Each row of the table is one of 6 point defects in crystals that contain selenium, and the columns give the density of states near the Fermi level and defect formation energy. These numbers were not measured but calculated, with PBE in GPAW.

```
crystal     crystal structure                                                       defect  DOS within 0.4 eV of the Fermi level (states/eV per atom)  defect formation energy (eV)
Ge2TeSe2S                   –                    Te-on-S antisite, sheet, cell of 36 atoms                                                       0.41                         0.512
PtTeSe                   P3m1                          Pt-on-Te antisite, cell of 27 atoms                                                       0.33                         0.821
ZrSnSe4                  Imma         Se vacancy (next to 2 Sn and 1 Zr), cell of 23 atoms                                                       0.24                         0.504
Ti3Se4                 P6_3/m                                 Ti vacancy, cell of 27 atoms                                                       0.68                         2.390
PdPtTe2Se2                 Pm  Pt-on-Se antisite (next to 1 Pd and 2 Pt), cell of 24 atoms                                                       0.37                         0.486
Mn2ZnSe4               spinel                                 Zn vacancy, cell of 27 atoms                                                       0.44                         0.839
```

Comparing any two crystals in the table, the one with the higher defect formation energy will usually have the higher density of states near the Fermi level too. This is a general pattern rather than a rule without exceptions. We can see an exception when we compare the Pt-on-Te antisite in PtTeSe with the Te-on-S antisite in Ge2TeSe2S. The Pt-on-Te antisite in PtTeSe has the higher defect formation energy (0.821 eV against 0.512 eV), and yet its density of states near the Fermi level of 0.33 states/eV per atom is lower than the 0.41 states/eV per atom of the Te-on-S antisite in Ge2TeSe2S. We treat the defects as neutral, and we give their energies for an exchange of atoms with the pure elements.